**Computed band gap and effective electron mass, crystals that contain sulfur**

Calculations with TASK in GPAW 26.7.0 gave the band gap and effective electron mass shown below for 16 crystals that contain sulfur. The geometries used here come from an earlier relaxation with HSE06. The mean atomic mass is not a calculated result. It follows from the chemical formula. Some of these crystals exist only on paper, and calculations of this kind do not show which ones can be made.

```json
[
  {"crystal": "CdCu2GeSe2S2 (C2)", "band gap (eV)": 0.9, "electron mass (mₑ)": 0.15, "mean atomic mass (u)": 66.77},
  {"crystal": "HfCd2Cu4SnS8 (Amm2)", "band gap (eV)": 1.2, "electron mass (mₑ)": 0.28, "mean atomic mass (u)": 64.54},
  {"crystal": "MgS (wurtzite)", "band gap (eV)": 6.0, "electron mass (mₑ)": 0.32, "mean atomic mass (u)": 28.18},
  {"crystal": "GaInS2 (R3m)", "band gap (eV)": 1.3, "electron mass (mₑ)": 0.33, "mean atomic mass (u)": 62.17},
  {"crystal": "SrAu2SiS4 (I222)", "band gap (eV)": 2.5, "electron mass (mₑ)": 0.35, "mean atomic mass (u)": 79.74},
  {"crystal": "ScInS2 (R3m)", "band gap (eV)": 0.9, "electron mass (mₑ)": 0.38, "mean atomic mass (u)": 55.97},
  {"crystal": "Mg2TeS (Cm)", "band gap (eV)": 4.1, "electron mass (mₑ)": 0.40, "mean atomic mass (u)": 52.07},
  {"crystal": "SnSeS (I2_12_12_1)", "band gap (eV)": 2.9, "electron mass (mₑ)": 0.59, "mean atomic mass (u)": 76.58},
  {"crystal": "YInS2 (R3m)", "band gap (eV)": 1.8, "electron mass (mₑ)": 0.59, "mean atomic mass (u)": 66.96},
  {"crystal": "SnSeS (Pc)", "band gap (eV)": 2.8, "electron mass (mₑ)": 0.61, "mean atomic mass (u)": 76.58},
  {"crystal": "SnS2 (I-42d)", "band gap (eV)": 3.2, "electron mass (mₑ)": 0.69, "mean atomic mass (u)": 60.94},
  {"crystal": "HfCdCu2S4 (I-42m)", "band gap (eV)": 1.7, "electron mass (mₑ)": 0.70, "mean atomic mass (u)": 68.28},
  {"crystal": "Au2SiPbS4 (I222)", "band gap (eV)": 2.7, "electron mass (mₑ)": 0.77, "mean atomic mass (u)": 94.68},
  {"crystal": "CaCu2GeSe2S2 (C2)", "band gap (eV)": 1.8, "electron mass (mₑ)": 0.82, "mean atomic mass (u)": 57.73},
  {"crystal": "YScAg2S4 (Cmm2)", "band gap (eV)": 1.7, "electron mass (mₑ)": 0.87, "mean atomic mass (u)": 59.73},
  {"crystal": "ScCuS2 (R-3m)", "band gap (eV)": 1.9, "electron mass (mₑ)": 0.87, "mean atomic mass (u)": 43.16}
]
```

Sorting by band gap gives no clear ordering of the effective electron mass. For the 3 crystals that contain cadmium, the mean effective electron mass is 0.38 mₑ, compared with 0.58 mₑ for the others.